The table lists the mean nearest-neighbour distance, band gap and density of 13 crystals that contain fluorine, calculated with revPBE+D3(BJ) in CP2K 2026.2.

| crystal | structure | mean nearest-neighbour distance (Å) | band gap (eV) | density (g/cm³) |
|---|---|---|---|---|
| KCdCO3F | P-6m2 | 1.78 | 1.92 | 3.76 |
| Na2CaOF2 | P4/mmm | 2.31 | 2.45 | 2.28 |
| Zn3CdF8 | C2/m | 2.07 | 3.18 | 4.89 |
| KSrCO3F | P-6m2 | 1.85 | 4.41 | 2.94 |
| KCaCO3F | P-6m2 | 1.78 | 4.70 | 2.55 |
| GaF3 | R-3c | 1.93 | 4.77 | 4.35 |
| Mg3CdF8 | C2/m | 2.04 | 5.17 | 3.70 |
| AlGaF6 | R-3 | 1.83 | 6.02 | 3.79 |
| MgF2 | fluorite | 2.17 | 6.32 | 3.28 |
| MgF2 | Imma | 1.95 | 6.43 | 1.76 |
| MgF2 | rutile | 2.01 | 6.84 | 2.99 |
| CaF2 | fluorite | 2.39 | 7.35 | 3.08 |
| AlF3 | R-3c | 1.81 | 8.15 | 3.16 |

The band gap and the mean nearest-neighbour distance show no clear relation in this table.

The calculations do not establish that all of these crystals can be made. Some of them are purely theoretical.